# Work function and density of states near the Fermi level of films that contain ruthenium

For 20 films that contain ruthenium, the work function and density of states near the Fermi level were computed at the PBE level in CP2K 2026.2 and are listed here. All calculations started from structures that had been relaxed with PBEsol.

| crystal | crystal structure | film | work function (eV) | DOS within 0.2 eV of the Fermi level (states/eV per atom) |
|---|---|---|---|---|
| ZrRuP(10-10) | P-62m | 5.6 Å | 3.63 | 0.8 |
| LaRu2As2(100) | I4/mmm | 8.4 Å | 4.02 | 0.7 |
| LaRu3SiSb(11-20) | P-6m2 | 11.5 Å | 4.04 | 0.8 |
| TiNbAl2Ru4(10-10) | R-3m | 6.2 Å | 4.23 | 0.7 |
| PtRu2(001) | Immm | 4.1 Å | 4.30 | 1.7 |
| Ni7RuSi4(100) | C2/m | 15.2 Å | 4.35 | 0.5 |
| FeRu2Pb(110) | Heusler | 8.8 Å | 4.36 | 1.2 |
| RuO2(001) | rutile | 6.2 Å | 4.44 | 0.6 |
| YRu2Si2(100) | I4/mmm | 6.2 Å | 4.45 | 0.7 |
| NiRuGe4(11-20) | R-3m | 6.1 Å | 4.61 | 0.5 |
| TiAlNiRu(110) | P4mm | 10.7 Å | 4.61 | 0.4 |
| Rh5Ru(100) | C2/m | 5.7 Å | 4.62 | 1.3 |
| IrRu3(100) | Imm2 | 4.0 Å | 4.68 | 1.6 |
| ZnRu2Si(110) | P4/mmm | 4.1 Å | 4.73 | 1.3 |
| TaVRu2(110) | P4/mmm | 6.2 Å | 4.79 | 1.0 |
| Ru2P(010) | Pnma | 3.8 Å | 4.86 | 1.3 |
| AlRu(110) | CsCl type | 12.6 Å | 4.88 | 0.9 |
| Pt4Ru(001) | Immm | 13.8 Å | 4.96 | 1.1 |
| RuSi(110) | CsCl type | 10.3 Å | 5.06 | 0.3 |
| NiRu3(110) | Pmmm | 6.5 Å | 5.15 | 1.2 |

In this table, the work function and the density of states near the Fermi level showed no clear relation to each other. Although their work functions were close, 4.61 eV for NiRuGe4(11-20) and 4.62 eV for Rh5Ru(100), the density of states near the Fermi level differed clearly: 0.5 states/eV per atom against 1.3 states/eV per atom. The work function was largest for NiRu3(110) (5.15 eV) and smallest for ZrRuP(10-10) (3.63 eV).